### Densities of states near the Fermi level calculated for crystals that contain selenium

The table lists the densities of states near the Fermi level of 7 crystals that contain selenium, as calculated with PBE in GPAW. The calculations were performed on structures previously relaxed at the rVV10 level. Mean atomic masses are obtained from the formulas alone and were not calculated.

\begin{tabular}{lrr}
\hline
crystal & DOS within 0.2 eV of the Fermi level (states/eV per atom) & mean atomic mass (u) \\
\hline
TaWSe4 (P-6m2) & 0.4 & 113.45 \\
NbWSe4 (P-6m2) & 0.5 & 98.77 \\
CrSe2 (P-3m1) & 0.6 & 69.98 \\
NbSe2 (P-3m1) & 0.6 & 83.62 \\
TiSe2 (P-3m1) & 0.3 & 68.60 \\
VSe2 (P-3m1) & 0.5 & 69.63 \\
Ga2Ge2Se5 (P-3m1) & 0.2 & 75.51 \\
\hline
\end{tabular}

No systematic connection is found between the density of states near the Fermi level and the mean atomic mass of the crystals listed.